## Calculated mean nearest-neighbour distance, band gap and lattice parameter b of crystals of space group Fmm2 that contain platinum

For 8 crystals of space group Fmm2 that contain platinum, the table gives the mean nearest-neighbour distance, band gap and lattice parameter b as calculated with PBEsol in the unnamed code.

\begin{tabular}{lrrr}
\hline
crystal & mean nearest-neighbour distance (Å) & band gap (eV) & b (Å) \\
\hline
VPdPt & 2.6619 & 0.00 & 7.545 \\
Fe4Co6NiPt & 2.4537 & 0.00 & 7.050 \\
Li2Cd2Pd3Pt9 & 2.7084 & 0.00 & 7.845 \\
Cs2PtI3F3 & 2.4698 & 0.28 & 11.276 \\
Cs2Pt3Se2S2 & 2.6760 & 1.36 & 11.089 \\
Cs2PtBr3F3 & 2.4593 & 1.56 & 10.521 \\
Cs2PtCl3F3 & 2.3904 & 2.01 & 10.203 \\
Cs2PtH3F3 & 2.0640 & 2.51 & 9.142 \\
\hline
\end{tabular}

Moving one element down its group gives the series Cs2PtCl3F3 2.01 eV, Cs2PtBr3F3 1.56 eV, Cs2PtI3F3 0.28 eV, and the band gap drops at each step. The mean nearest-neighbour distance mostly decreases as the band gap increases: a larger band gap usually comes with a smaller mean nearest-neighbour distance. Compared with Fe4Co6NiPt, Cs2Pt3Se2S2 has a larger band gap (1.36 eV against 0.00 eV) but a larger mean nearest-neighbour distance (2.6760 Å against 2.4537 Å), contrary to the trend. For the 5 crystals that contain caesium, we find a mean band gap of 1.54 eV. The remaining crystals average 0.00 eV.